## A table of mean nearest-neighbour distance and minimum direct gap for crystals that contain barium

Each of the 11 crystals that contain barium in this table has its mean nearest-neighbour distance and minimum direct gap from a PBE+D3(BJ) calculation run in CP2K.

| crystal | structure | mean nearest-neighbour distance (Å) | minimum direct gap (eV) |
|---|---|---|---|
| Ba3Si2 | P4_32_12 | 2.999 | 0.463 |
| BaICl | P4/nmm | 3.288 | 4.004 |
| Ba8Bi4H2O | I4/mmm | 2.975 | 0.542 |
| Ba3Sn2 | P4_32_12 | 3.350 | 0.594 |
| BaInBO3F2 | P-62c | 1.862 | 3.922 |
| BaCl2 | P-62m | 3.167 | 4.696 |
| BaSnNCl | R3m | 2.754 | 1.640 |
| Ba3Ge2 | P4_32_12 | 3.116 | 0.427 |
| BaIF | P4/nmm | 3.019 | 4.391 |
| Ba3Pb2 | P4_32_12 | 3.444 | 0.464 |
| BaO | rock salt | 2.798 | 2.012 |

No clear link between minimum direct gap and mean nearest-neighbour distance emerges from these rows. Down a group, the mean nearest-neighbour distance grows at each step in this series: Ba3Si2 2.999 Å, Ba3Ge2 3.116 Å, Ba3Sn2 3.350 Å, Ba3Pb2 3.444 Å. At the top stands Ba3Pb2, whose mean nearest-neighbour distance of 3.444 Å is the largest in the table. At the other end lies BaInBO3F2, at 1.862 Å.